## Results for sheets that contain tellurium: effective hole mass, minimum direct gap and effective electron mass

The following values of effective hole mass, minimum direct gap and effective electron mass were obtained from LDA calculations in GPAW 26.7.0 for 8 sheets that contain tellurium. The geometries used here come from a relaxation carried out beforehand with r2SCAN+D3(BJ).

```
crystal              form  hole mass (mₑ)  minimum direct gap (eV)  electron mass (mₑ)
BiSb3Te5Se       2 layers             0.4                    0.446                0.09
Sb6Te4Se4S       2 layers             0.5                    0.462                0.10
Bi3SbTe3Se3      2 layers             0.3                    0.496                0.09
BiSb5Te9         2 layers             0.3                    0.506                0.09
BiSb5Te7Se2  single layer             0.4                    0.916                0.11
Ga4TeSeS2        2 layers             0.2                    0.919                0.17
WTeSe        single layer             0.5                    1.361                0.36
W3MoTeS7     single layer             0.8                    1.663                0.40
```

The table shows a tendency for the minimum direct gap to be larger in crystals whose effective electron mass is larger. An exception is found in Sb6Te4Se4S and BiSb5Te9: although the effective electron mass of Sb6Te4Se4S is larger (0.10 mₑ against 0.09 mₑ), its minimum direct gap is smaller than that of BiSb5Te9 (0.462 eV against 0.506 eV). The mean effective electron mass is 0.10 mₑ for the 5 crystals that contain antimony and 0.31 mₑ for the others.